# The defect formation energy and maximum shift of a host atom of point defects in crystals that contain nitrogen

Each row of the table is one of 13 point defects in crystals that contain nitrogen. The defect formation energy and maximum shift of a host atom are given for each. The calculations used PET-OMat-S and were run in UPET 0.3.1.

| crystal | crystal structure | defect | defect formation energy (eV) | max. shift of a host atom (Å) |
|---|---|---|---|---|
| HfN | rock salt | C interstitial, cell of 33 atoms | 4.20 | 1.40 |
| Li3N | P6/mmm | Li interstitial, cell of 33 atoms | 0.59 | 0.45 |
| Ga4P3N | P-4m2 | P-on-N antisite, cell of 32 atoms | −0.80 | 0.26 |
| SiGe5N8 | Cc | Ge vacancy (site 3 of 5), cell of 27 atoms | 8.87 | 0.26 |
| Ga4InN5 | I-4 | N vacancy (next to 3 Ga and 1 In), cell of 29 atoms | 2.15 | 0.25 |
| GaAl3N4 | P-43m | Al vacancy, cell of 31 atoms | 9.28 | 0.21 |
| YSc2InN4 | Pmm2 | Y vacancy, cell of 31 atoms | 8.90 | 0.20 |
| ScInN2 | C2/m | Sc vacancy (site 1 of 2), cell of 23 atoms | 8.47 | 0.16 |
| Sc2AlN3 | P-3m1 | Sc vacancy (site 3 of 3), cell of 47 atoms | 9.05 | 0.11 |
| HfTaNb4N6 | Amm2 | Nb vacancy (site 2 of 4), cell of 23 atoms | 1.22 | 0.08 |
| ZrTiN2 | R-3m | Zr-on-Ti antisite, cell of 32 atoms | 0.00 | 0.06 |
| ScAlInN3 | P3m1 | In-on-Sc antisite, cell of 24 atoms | 4.75 | 0.05 |
| GaAlN2 | P3m1 | N vacancy (site 4 of 6), cell of 47 atoms | 2.74 | 0.05 |

In this table, knowing the defect formation energy of a crystal tells you little about its maximum shift of a host atom. The two are not clearly linked.

Each defect is neutral. The energy counts atoms as taken from or given to the pure elements.